### Computed effective electron mass and band gap for a set of crystals that contain calcium

Here we look at 15 crystals that contain calcium. For each of them the table gives the effective electron mass and band gap, calculated with PBEsol in the unnamed plane-wave code.

| crystal | structure | electron mass (mₑ) | band gap (eV) |
|---|---|---|---|
| Sr2CaMgF8 | I4/mmm | 0.56 | 6.27 |
| CaPb3F8 | Pm-3m | 2.33 | 4.43 |
| Ca3Ta2O8 | R-3m | 0.45 | 4.08 |
| Ca2ScTaO6 | Fm-3m | 0.53 | 3.16 |
| Ca2LaNbO6 | Fm-3m | 0.57 | 2.97 |
| BaCaWPbO6 | I-4 | 0.79 | 2.66 |
| CaAlGaSe4 | I-4 | 0.28 | 2.31 |
| SrCaTi2O6 | Amm2 | 0.63 | 2.11 |
| CaMgSe2 | C2/m | 0.23 | 2.07 |
| CaAlAsO | P6_3mc | 0.31 | 2.03 |
| Ca2AlAgS4 | I-42m | 0.28 | 1.94 |
| CaAlNO | Pmc2_1 | 0.35 | 1.85 |
| BaCaSn2O6 | Amm2 | 0.20 | 1.16 |
| CaZn3O4 | R3m | 0.21 | 1.00 |
| CaMg2Bi2 | P-3m1 | 0.04 | 0.51 |

There is a tendency in the table for the effective electron mass to be larger where the band gap is larger. Ca3Ta2O8 and SrCaTi2O6 are one example that goes against this tendency. Ca3Ta2O8 has the larger band gap (4.08 eV against 2.11 eV), but its effective electron mass is smaller: 0.45 mₑ against 0.63 mₑ. A further exception is Sr2CaMgF8 compared with BaCaWPbO6: its band gap is larger (6.27 eV against 2.66 eV), yet its effective electron mass is smaller (0.56 mₑ against 0.79 mₑ). The effective electron mass of CaPb3F8, 2.33 mₑ, is the largest in the table, while that of CaMg2Bi2, 0.04 mₑ, is the smallest.